# Computed minimum direct gap and effective electron mass of crystals that contain magnesium

The following table gives the minimum direct gap and effective electron mass of 18 crystals that contain magnesium. The values are results of r2SCAN calculations carried out in Quantum ESPRESSO. Structural relaxation preceded these calculations and was done with PBEsol.

| crystal | minimum direct gap (eV) | electron mass (mₑ) |
|---|---|---|
| MgZnPI (P3m1) | 1.271 | 0.226 |
| Mg3P2 (P-3m1) | 2.423 | 0.337 |
| KMgF3 (cubic perovskite) | 8.583 | 0.515 |
| MgBeHgS3 (P3m1) | 1.617 | 0.223 |
| MgS (rock salt) | 4.665 | 0.350 |
| MgSiO3 (R-3) | 6.926 | 0.388 |
| Mg2RuH6 (Fm-3m) | 3.465 | 0.713 |
| Mg3PCl3 (Pm-3m) | 3.064 | 0.360 |
| CsRbMg2F6 (P4/mmm) | 8.218 | 0.452 |
| MgZn2O3 (P3m1) | 1.785 | 0.245 |
| MgAl2C2 (P-3m1) | 3.350 | 0.355 |
| MgMoN2 (P6_3/mmc) | 1.817 | 0.586 |
| NaMgF3 (Pnma) | 7.974 | 0.545 |
| MgCdHgS3 (P3m1) | 1.016 | 0.131 |
| MgZn2Cd3S6 (P3m1) | 1.880 | 0.189 |
| BaMg2P2 (P-3m1) | 2.125 | 0.400 |
| MgCd2S3 (P3m1) | 1.973 | 0.189 |
| RbLiMgF4 (P4/mmm) | 6.412 | 0.577 |

The effective electron mass and the minimum direct gap broadly go together: crystals whose effective electron mass is larger mostly have a larger minimum direct gap. The tendency fails for MgMoN2 relative to MgS: the effective electron mass is larger for MgMoN2 (0.586 mₑ, as against 0.350 mₑ), whereas the minimum direct gap is smaller (1.817 eV, as against 4.665 eV). Dividing the table by whether the crystals contain fluorine gives a mean minimum direct gap of 7.797 eV for the 4 that do and 2.670 eV for those that do not.